### Calculated net spin moments per atom for crystals that contain vanadium

Here are 20 crystals that contain vanadium with their net spin moments per atom, calculated with r2SCAN+rVV10 using VASP. These calculations start from structures that had already been relaxed with rev-vdW-DF2. As for the mean atomic mass, that is taken from the formula rather than calculated.

| crystal | structure | net moment per atom (μB) | mean atomic mass (u) |
|---|---|---|---|
| VClO | Pmmn | 0.667 | 34.13 |
| VInP2Cl2 | Pm | 0.333 | 49.77 |
| VTe2 | P6_3/mmc | 0.332 | 102.05 |
| VS2 | P6_3/mmc | 0.319 | 38.35 |
| VPbAsN | P3m1 | 0.312 | 86.77 |
| VReSe4 | P-6m2 | 0.259 | 92.17 |
| VGe2SbS5 | P3m1 | 0.224 | 53.14 |
| VMoSe2S2 | P-6m2 | 0.167 | 61.49 |
| VMoTe4 | P-6m2 | 0.166 | 109.55 |
| VMoSe4 | P-6m2 | 0.166 | 77.13 |
| V2WMoTe8 | P-6m2 | 0.166 | 116.87 |
| V2W2Te5Se3 | P3m1 | 0.165 | 112.04 |
| VWTe3Se | P3m1 | 0.164 | 116.09 |
| NbVSe4 | P-6m2 | 0.160 | 76.62 |
| VMoS4 | P-6m2 | 0.160 | 45.86 |
| V2WMoS8 | P-6m2 | 0.158 | 53.18 |
| VWSe2S2 | P3m1 | 0.155 | 76.14 |
| VMoSnSe6 | P3m1 | 0.125 | 82.16 |
| ZrNbVS6 | P3m1 | 0.122 | 47.49 |
| ZrHfVS6 | P3m1 | 0.112 | 57.00 |

The net spin moment per atom and the mean atomic mass don't seem to be related in any clear way here. Take VMoSe2S2 and VWTe3Se. Their net spin moment per atom is almost equal (0.167 μB against 0.164 μB), while their mean atomic mass differs clearly (61.49 u against 116.09 u). Looking at net spin moment per atom, VClO comes out highest at 0.667 μB and ZrHfVS6 lowest at 0.112 μB.